The maximum zone-centre phonon frequency without LO shift, minimum optical phonon frequency and volume per atom of crystals that contain antimony

For 14 crystals that contain antimony, we calculated the maximum zone-centre phonon frequency without LO shift, minimum optical phonon frequency and volume per atom with PBEsol, using GPAW. The results are collected in the table that follows. One column is different in kind: the mean atomic mass is simply worked out from the formula of each crystal.

```
crystal	max. phonon at Γ, no LO shift (cm⁻¹)	min. optical phonon at Γ (cm⁻¹)	volume per atom (Å³)	mean atomic mass (u)
Bi3Sb (Pm)	119	23	33.434	187.17
LuNiSb (half-Heusler)	197	162	19.616	118.47
GaIn2Sb3 (P3m1)	207	30	32.356	110.77
GaIn2SbAs2 (I-4m2)	234	39	28.232	95.16
Ga3InSbAs3 (Amm2)	254	43	25.623	83.81
VFeSb (half-Heusler)	287	224	15.654	76.18
In4Sb2AsP (P3m1)	302	26	30.345	101.09
Al2GaInSb4 (P3m1)	317	23	30.193	90.69
Al3InSb4 (Amm2)	323	35	30.297	85.35
Al2GaSbAs2 (I-4m2)	365	64	24.945	65.88
Al3SbAs2 (P3m1)	369	51	24.942	58.76
Al8SbAs7 (Pmm2)	379	54	23.679	53.88
InB2Sb2As (Imm2)	593	60	20.565	75.81
TaSbO5 (Pmc2_1)	971	26	13.686	54.67
```

As a rule of thumb, the minimum optical phonon frequency runs against the volume per atom here. A crystal whose volume per atom is larger mostly has a minimum optical phonon frequency that is lower. The tendency does not hold everywhere. Compared with TaSbO5, Al2GaSbAs2 has a larger volume per atom (24.945 Å³ against 13.686 Å³) but a higher minimum optical phonon frequency (64 cm⁻¹ against 26 cm⁻¹). Of all the crystals in the table, Bi3Sb has the largest volume per atom, at 33.434 Å³, and TaSbO5 has the smallest, at 13.686 Å³.